Calculations with PBEsol in SIESTA 5.4.2 gave the minimum direct gaps of 12 crystals of space group P2_1/c. These values are collected in the table. All structures had first been relaxed with r2SCAN. The mean atomic mass was worked out from the formula. The calculations did not produce it.

| crystal | mean atomic mass (u) | minimum direct gap (eV) |
|---|---|---|
| NaSb | 72.4 | 0.6 |
| SrSnS2 | 67.6 | 1.3 |
| BaSnS2 | 80.0 | 1.7 |
| Ba2Bi2O5 | 85.8 | 2.0 |
| TaNO | 70.3 | 2.1 |
| NbSbO4 | 46.4 | 2.2 |
| HfSnO4 | 60.2 | 2.4 |
| ZrSnO4 | 45.7 | 2.5 |
| LuYAl2O6 | 41.4 | 2.8 |
| K2CO3 | 23.0 | 4.0 |
| BaZrAl2O6 | 37.9 | 4.0 |
| HfO2 | 70.2 | 4.0 |

Where the mean atomic mass is higher, the minimum direct gap is mostly smaller. Check HfO2 and NbSbO4 for yourself. HfO2 has the higher mean atomic mass (70.2 u, against 46.4 u for NbSbO4), yet its minimum direct gap (4.0 eV) is larger than that of NbSbO4 (2.2 eV).

The mean minimum direct gap is 2.9 eV for the 9 crystals that contain oxygen. It is 1.2 eV for the remaining ones. Compare TaNO and HfO2. Their mean atomic mass is close, at 70.3 u and 70.2 u. Their minimum direct gap is far apart, at 2.1 eV and 4.0 eV.